The table lists the calculated surface energy and electron affinity of 6 films with (110) faces that contain carbon, obtained at the PBEsol level with VASP.

| crystal | crystal structure | film | surface energy (J/m²) | electron affinity (eV) |
|---|---|---|---|---|
| TiC(110) | zinc blende | 8.3 Å | 2.060 | 3.40 |
| SiCO4(110) | C222_1 | 4.4 Å | 0.531 | 2.28 |
| Si2C(110) | Imma | 6.4 Å | 1.494 | 4.92 |
| NaC(110) | I4_1/acd | 11.9 Å | 0.462 | 1.83 |
| HfC(110) | zinc blende | 3.5 Å | 2.101 | 3.19 |
| Li4PC2N3(110) | Amm2 | 6.0 Å | 0.161 | 1.71 |

No crystal in the table exceeded the surface energy of HfC(110), which came to 2.101 J/m², and none fell below the 0.161 J/m² of Li4PC2N3(110). Broadly, the crystals with the larger electron affinities were also those with the higher surface energies. The tendency did not hold for Si2C(110) and HfC(110). Although Si2C(110) had the larger electron affinity, 4.92 eV against 3.19 eV, its surface energy was lower (1.494 J/m² against 2.101 J/m²).